# Density of states near the Fermi level, transverse speed of sound and longitudinal speed of sound in a set of crystals that contain germanium

What follows is a table of 11 crystals that contain germanium with their density of states near the Fermi level, transverse speed of sound and longitudinal speed of sound. None of the values is measured. All were calculated at the PBEsol level using the unnamed code.

```
crystal    structure  DOS within 0.2 eV of the Fermi level (states/eV per atom)  transverse speed of sound (km/s)  longitudinal speed of sound (km/s)
TiVSi2Ge2       F222                                                       0.34                               4.4                                7.18
WMoSi2Ge2       Cmmm                                                       0.15                               4.3                                6.80
Ni5GeAs       P4/mmm                                                       0.60                               2.7                                5.68
WGe2          P6_222                                                       0.30                               2.9                                5.21
GaIr3Ge2      P6/mmm                                                       0.46                               2.5                                4.89
LaMg2Ge2       P-3m1                                                       0.54                               2.4                                4.55
MnInGe        P4/nmm                                                       0.59                               2.5                                4.47
La2SiGe         Amm2                                                       0.89                               2.5                                4.45
HfZn2Ge       P4/mmm                                                       0.36                               2.4                                4.42
PtGe2           Pnnm                                                       0.36                               2.3                                4.41
Ge3Sn5         P-43m                                                       0.06                               2.2                                3.91
```

No crystal in the table exceeds TiVSi2Ge2 in transverse speed of sound, which reaches 4.4 km/s there, and none falls below Ge3Sn5, at 2.2 km/s. As a rule, though not a strict one, the crystals with a higher transverse speed of sound are also those with a higher longitudinal speed of sound. One exception is La2SiGe compared with LaMg2Ge2. Although the transverse speed of sound of La2SiGe is higher, at 2.5 km/s against 2.4 km/s, its longitudinal speed of sound of 4.45 km/s is lower than the 4.55 km/s of LaMg2Ge2. Averaged over the 3 crystals that contain silicon, the transverse speed of sound comes to 3.7 km/s. For the remaining crystals the mean is 2.5 km/s.